This entry records the maximum zone-centre phonon frequency without LO shift and lattice parameter a of 14 crystals of space group P-6m2 that contain nitrogen. The values came from PBE calculations run in CP2K 2026.2.

```
crystal  max. phonon at Γ, no LO shift (cm⁻¹)  a (Å)
TaMoN2                                 573.45  2.914
ZnSiN2                                 568.20  3.352
Ti2BrN                                 392.30  3.117
ZrHfN2                                 631.71  3.174
ScAlN2                                 651.40  3.542
GaAlN2                                 673.01  3.326
HfTiN2                                 666.38  3.050
TiMoN2                                 582.54  2.869
ZrGeN2                                 550.04  3.206
HfVN2                                  641.77  2.961
W2MoN3                                 488.89  2.862
SrTiN2                                 617.30  3.986
AlBN2                                 1178.06  2.890
ZrNbN2                                 622.28  3.082
```

Of the crystals in the table, SrTiN2 had the largest lattice parameter a (3.986 Å) and W2MoN3 the smallest lattice parameter a (2.862 Å). Comparing the lattice parameter a with the maximum zone-centre phonon frequency without LO shift gave no clear pattern for this set. The mean lattice parameter a was 2.882 Å among the 3 crystals that contain molybdenum and 3.244 Å among the rest.